This table reports the Fermi velocities of 7 crystals that contain indium, calculated with AM05 using Elk. All crystal structures were relaxed beforehand with PBE. Unlike the other columns, the mean atomic mass comes from the formula alone, not from the calculations.

```
crystal     structure  mean atomic mass (u)  mean Fermi velocity (×10⁵ m/s)
AlInAu   half-Heusler                 112.9                           11.78
AlInCu   half-Heusler                  68.4                           11.72
Li2InAg         F-43m                  59.1                           10.22
InAuSn2         P-3m1                 137.3                            9.03
InP           WC type                  72.9                            8.47
InBC            P-6m2                  45.9                            6.91
InBSbAs          Pmm2                  80.6                            6.60
```

Comparing the mean atomic mass with the Fermi velocity across the table reveals no systematic trend. Across the table, the Fermi velocity ranges from 6.60 ×10⁵ m/s for InBSbAs to 11.78 ×10⁵ m/s for AlInAu.